The table below gives density and volume per atom for 16 crystals of space group R-3m, calculated with r2SCAN using the unnamed plane-wave code. Keep in mind that the mean atomic mass is fixed by the formula alone and is not a calculated result.

```
crystal     mean atomic mass (u)  density (g/cm³)  volume per atom (Å³)
Li2MgMn3O8                 23.64              4.0                  9.76
Al2RuB6                    24.43              4.8                  8.49
Sc3BN4                     25.21              4.2                  9.88
Ti7CN6                     30.79              5.3                  9.57
Li2BrCl                    32.31              2.9                 18.64
NaYO2                      35.97              4.3                 13.78
Al7In                      37.96              3.6                 17.31
Co3RuSi8                   41.88              5.3                 13.08
MgPd4O8                    44.46              5.9                 12.41
AlIn3N4                    53.43              7.7                 11.52
ZrHfS4                     66.33              5.7                 19.47
La2Zn17                    73.12              7.5                 16.28
Al2HgSe2                   82.50              4.9                 28.06
Ta2Al3Cu                   84.40              9.4                 14.85
Sn2SeS                     87.11              5.6                 25.85
In3Au2Sn                  142.85              9.9                 24.03
```

As a rule, the volume per atom is larger where the mean atomic mass is higher. This is a tendency, not a strict law. Compare AlIn3N4 with Li2BrCl. Although AlIn3N4 has the higher mean atomic mass (53.43 u, against 32.31 u), its volume per atom of 11.52 Å³ is smaller than the 18.64 Å³ of Li2BrCl.

On average, the volume per atom is 10.32 Å³ for the 3 crystals that contain nitrogen, and 17.08 Å³ for the rest. Of the crystals listed, Al2HgSe2 has the largest volume per atom (28.06 Å³) and Al2RuB6 the smallest (8.49 Å³).